The table summarizes r2SCAN results from VASP 6.6.1 for the density and volume per atom of 13 crystals that contain niobium. The mean atomic mass is included for reference. It follows from the formula and is not an outcome of the calculations.

<table>
<tr><th>crystal</th><th>density (g/cm³)</th><th>mean atomic mass (u)</th><th>volume per atom (Å³)</th></tr>
<tr><td>ZrNb5CN5 (P3m1)</td><td>8.04</td><td>53.15</td><td>11.0</td></tr>
<tr><td>TiNbO4 (Pmn2_1)</td><td>5.09</td><td>34.13</td><td>11.1</td></tr>
<tr><td>NbW3Mo2 (Amm2)</td><td>14.33</td><td>139.39</td><td>16.2</td></tr>
<tr><td>NbTe4 (P4/mcc)</td><td>6.63</td><td>120.66</td><td>30.2</td></tr>
<tr><td>Ba2TiNbO6 (P4/mmm)</td><td>6.38</td><td>51.14</td><td>13.3</td></tr>
<tr><td>Nb4CoSi (P4/mcc)</td><td>7.99</td><td>76.44</td><td>15.9</td></tr>
<tr><td>TiNb2Cu6Pt (P4mm)</td><td>9.83</td><td>81.00</td><td>13.7</td></tr>
<tr><td>Nb3Mo3CN5 (P4mm)</td><td>8.46</td><td>54.05</td><td>10.6</td></tr>
<tr><td>Ta4Nb2CN2 (P1)</td><td>12.97</td><td>105.52</td><td>13.5</td></tr>
<tr><td>ZrNbSi2 (Pmmm)</td><td>5.91</td><td>60.08</td><td>16.9</td></tr>
<tr><td>Ta3Nb3AlPt (R3)</td><td>12.52</td><td>130.45</td><td>17.3</td></tr>
<tr><td>NbGaO2 (R-3m)</td><td>6.42</td><td>48.66</td><td>12.6</td></tr>
<tr><td>Nb4WC5 (R-3m)</td><td>9.11</td><td>61.55</td><td>11.2</td></tr>
</table>

Broadly, crystals with a higher mean atomic mass also tend to have a higher density. NbTe4 does not fit this tendency: its mean atomic mass is higher than that of Nb4WC5 (120.66 u against 61.55 u), yet its density is lower (6.63 g/cm³ against 9.11 g/cm³). The heavier atoms of NbTe4 would on their own make it denser than Nb4WC5. What tips the balance is the space they occupy: 30.2 Å³ per atom for NbTe4, against 11.2 Å³ for Nb4WC5. With density given by mean atomic mass over volume per atom, that difference accounts for the result. The density spans from 5.09 g/cm³ for TiNbO4 up to 14.33 g/cm³ for NbW3Mo2. Taken as a group, the 3 crystals that contain oxygen show a mean density of 5.96 g/cm³. For the remaining crystals the mean is 9.58 g/cm³.